Crystals of three elements: calculated density of states near the Fermi level and net spin moment per atom

The table below lists 6 crystals of three elements together with their density of states near the Fermi level and net spin moment per atom, all of which were calculated with PBE in Quantum ESPRESSO.

```
crystal,structure,DOS within 0.2 eV of the Fermi level (states/eV per atom),net moment per atom (μB)
MnCd2Cu,P4/mmm,0.61,0.944
KFeSe2,C2/c,0.43,0.733
ScFePd,Imma,0.90,0.720
TiNbCo6,P4/mmm,1.08,0.543
CoNiB,Fmmm,0.87,0.261
Nb2MnSi6,C222,0.26,0.102
```

The density of states near the Fermi level does not appear to follow the net spin moment per atom in any clear way for these crystals. KFeSe2 and ScFePd have nearly the same net spin moment per atom, 0.733 μB and 0.720 μB, yet their density of states near the Fermi level differs clearly, at 0.43 states/eV per atom and 0.90 states/eV per atom respectively.